The minimum direct gaps in the following table were computed in VASP 6.6.1 with G0W0@PBEsol, for 12 crystals that contain boron. I should mention that the geometries were relaxed with PBEsol before these calculations were done. The mean atomic mass is given by the formula alone, so it is not a calculated result.

```
crystal          minimum direct gap (eV)  mean atomic mass (u)
B2SbAs (P-4m2)                     1.367                    55
AlBAs2 (P3m1)                      1.045                    47
B2SbP (P-4m2)                      1.159                    44
InBN2 (R3m)                        1.687                    38
TiHgB2O6 (R-3)                     4.204                    37
GaBP2 (P-4m2)                      1.379                    36
GaBSO2 (Ima2)                      3.870                    29
B3AsP2 (P3m1)                      3.418                    28
GaB2PN2 (I-4m2)                    1.835                    25
Al2BN3 (P3m1)                      5.588                    18
AlBO3 (R-3c)                       8.732                    17
BN (wurtzite)                     10.244                    12
```

The minimum direct gap and the mean atomic mass mostly move in opposite directions here: when the minimum direct gap is larger, the mean atomic mass tends to be lower. TiHgB2O6 and GaB2PN2 go against this. The minimum direct gap of TiHgB2O6 is larger (4.204 eV against 1.835 eV), but its mean atomic mass is higher than that of GaB2PN2 (37 u against 25 u). The smallest minimum direct gap belongs to AlBAs2, at 1.045 eV. The largest belongs to BN, at 10.244 eV. B2SbAs and GaBP2 are a useful pair here: almost the same minimum direct gap (1.367 eV versus 1.379 eV), but a clearly different mean atomic mass (55 u versus 36 u).